# The minimum direct gap and density of crystals that contain zinc from calculation

Collected below are the minimum direct gap and density of 14 crystals that contain zinc, obtained from r2SCAN calculations carried out with VASP 6.6.1.

```
crystal             minimum direct gap (eV)  density (g/cm³)
Zn6CdTe4Se3 (R3m)                     0.573             5.53
Zn3HgTe2Se2 (Pmm2)                    0.714             6.19
TiZnGaIr (F-43m)                      0.740            10.82
Zn5Te3Se2 (R3m)                       1.043             5.49
MgZnHgTe3 (Cm)                        1.249             5.74
ZnGa2In2CdO8 (Pm)                     1.411             6.52
Zn2SeS (P-6m2)                        1.515             5.68
Zn5Cd3S8 (P3m1)                       1.705             4.41
Zn2CdS3 (P3m1)                        1.939             4.39
MgZn3Cd2S6 (P31m)                     2.350             4.02
Zn4SeS3 (Pm)                          2.397             4.46
Mg3ZnSe4 (P3m1)                       2.540             3.72
ZnAl4CdO8 (F-43m)                     3.925             4.91
ZnAlGaO4 (Imma)                       3.946             5.41
```

Where the density is higher, the minimum direct gap is usually smaller. A comparison of ZnGa2In2CdO8 with Zn6CdTe4Se3 runs the other way. With 6.52 g/cm³ against 5.53 g/cm³, the density of ZnGa2In2CdO8 is higher, while its minimum direct gap, 1.411 eV against 0.573 eV, is larger. Between Zn5Te3Se2 and ZnAlGaO4, the density hardly differs (5.49 g/cm³ compared with 5.41 g/cm³), while the minimum direct gap differs markedly (1.043 eV compared with 3.946 eV). Of the crystals listed, TiZnGaIr has the highest density, at 10.82 g/cm³, and Mg3ZnSe4 the lowest, at 3.72 g/cm³. Of the crystals listed, 3 contain gallium. Their mean density is 7.58 g/cm³, against 4.96 g/cm³ for the remainder.